The density, formation energy and mean nearest-neighbour distance of crystals of space group R-3m

The following table gives the calculated density, formation energy and mean nearest-neighbour distance of 19 crystals of space group R-3m. The calculations were carried out with vdW-DF-C09 in SIESTA 5.4.2.

| crystal | density (g/cm³) | formation energy (eV/atom) | mean nearest-neighbour distance (Å) |
|---|---|---|---|
| BaSrCl2F2 | 3.87 | -3.4302 | 2.75 |
| CsYSe2 | 5.06 | -1.9647 | 3.03 |
| CsScSe2 | 4.95 | -1.8113 | 2.92 |
| Sc2Se3 | 4.63 | -1.7885 | 2.64 |
| YCl | 3.88 | -1.7334 | 2.75 |
| LiBiBr4 | 5.41 | -1.1062 | 2.89 |
| GaHO2 | 5.41 | -0.8971 | 1.99 |
| NaGaSe2 | 4.76 | -0.8155 | 2.73 |
| Nb2MoB6 | 7.07 | -0.6578 | 1.98 |
| Hg4SnS5 | 8.49 | -0.4707 | 2.74 |
| Bi2Sb2S3 | 6.66 | -0.4009 | 2.85 |
| In2Pd3 | 10.67 | -0.3624 | 2.70 |
| Bi2Sb2Se3 | 7.24 | -0.3004 | 2.93 |
| Sb2Se3 | 5.91 | -0.2989 | 2.86 |
| Bi2Te3 | 7.72 | -0.2366 | 3.12 |
| Ti4Cr2AlSn | 5.98 | -0.1575 | 2.65 |
| Sb10S3 | 6.01 | -0.1572 | 2.88 |
| LiLa2Ag3 | 7.62 | -0.1555 | 2.94 |
| Sb10Se3 | 6.31 | -0.1095 | 2.92 |

- In general, a higher density is accompanied by a higher formation energy, although the relation is not strict.
- An exception is provided by Hg4SnS5 and Sb10S3. The density is higher for Hg4SnS5, at 8.49 g/cm³ compared with 6.01 g/cm³, yet the formation energy of Hg4SnS5 is lower, at -0.4707 eV/atom compared with -0.1572 eV/atom.
- The crystals BaSrCl2F2 and YCl have nearly the same density (3.87 g/cm³ and 3.88 g/cm³), yet their formation energies differ clearly (-3.4302 eV/atom and -1.7334 eV/atom).